**Net spin moments per atom in crystals that contain chromium**

The table holds calculated net spin moments per atom. It covers 8 crystals that contain chromium. The calculations used r2SCAN in VASP 6.6.1. The geometries come from an earlier relaxation with PBE. Mean atomic mass comes from the chemical formula alone, not from the calculations.

```
crystal           net moment per atom (μB)  mean atomic mass (u)
MgCr4Te8 (R-3m)                        0.8                 96.39
CrSe2O6 (P2_1/c)                       0.2                 33.99
TaCrO4 (I-4m2)                         0.5                 49.49
Cr2NiO4 (spinel)                       0.6                 32.38
Cr2CuO4 (spinel)                       0.7                 33.08
LaCrO3 (R-3c)                          0.0                 47.78
CrNi3 (Pmmn)                           0.5                 57.02
ZrCr4N5 (R-3m)                         1.1                 36.92
```

The net spin moment per atom ranges from 0.0 μB for LaCrO3 to 1.1 μB for ZrCr4N5. No consistent relation between the net spin moment per atom and the mean atomic mass appears in this set.